Calculated maximum atomic spin moment and band gap on the k-point mesh of 8 crystals that contain oxygen are given below. Method: r2SCAN. Program: VASP. Geometry relaxation was done separately, with PBE+U. Zero stands for any gap under 0.1 eV. Mean atomic masses are taken from the formulas, not from the calculations.

| crystal | structure | max. spin moment of an atom (μB) | gap on the k-point mesh (eV) | mean atomic mass (u) |
|---|---|---|---|---|
| SrV7O12 | R-3 | 2.02 | 0.0 | 31.81 |
| NaV2O4 | Pmmn | 1.66 | 0.0 | 26.98 |
| Li3ZnNi4O8 | R-3m | 1.30 | 0.0 | 28.06 |
| Rb4K2Fe2O5 | C2/m | 3.48 | 1.7 | 47.06 |
| Cr2FeO4 | I4_1md | 3.58 | 0.6 | 31.98 |
| MnCrIn2O6 | P2_1/c | 3.77 | 0.9 | 43.26 |
| Mn2CuAs2O8 | P2_1/c | 4.51 | 0.6 | 34.71 |
| Na3V4HgO8 | C2/m | 1.82 | 0.4 | 37.58 |

Crystals that contain vanadium (3 of them) average 0.1 eV in band gap on the k-point mesh. The remaining crystals average 0.8 eV. Crystals with a higher mean atomic mass mostly have a larger band gap on the k-point mesh as well. Against the tendency: mean atomic mass 37.58 u for Na3V4HgO8 and 31.98 u for Cr2FeO4, band gap on the k-point mesh 0.4 eV and 0.6 eV. The band gap on the k-point mesh of Na3V4HgO8 is thus smaller despite its higher mean atomic mass.